### Calculated lattice parameter a and minimum optical phonon frequency of crystals of space group P31c

The table below lists the lattice parameter a and minimum optical phonon frequency of 7 crystals of space group P31c, as calculated with r2SCAN in the unnamed plane-wave code. It should be kept in mind that the mean atomic mass follows from the formula alone and is not a computed result.

| crystal | a (Å) | mean atomic mass (u) | min. optical phonon at Γ (cm⁻¹) |
|---|---|---|---|
| Ge3Sb4 | 11.2727 | 101 | 25 |
| Ge3As4 | 10.3849 | 74 | 46 |
| Sn3N4 | 9.1091 | 59 | 68 |
| Si3As4 | 10.1120 | 55 | 59 |
| Ge3P4 | 9.9383 | 49 | 61 |
| Ge3N4 | 8.2144 | 39 | 118 |
| Si3N4 | 7.7523 | 20 | 203 |

The ranking of the crystals by lattice parameter a is, in every place, the reverse of their ranking by minimum optical phonon frequency. Among these crystals, Si3N4 has the highest minimum optical phonon frequency and Ge3Sb4 the lowest. If we separate the 3 crystals that contain nitrogen from the rest, we find a mean minimum optical phonon frequency of 130 cm⁻¹ for them and of 48 cm⁻¹ for the others.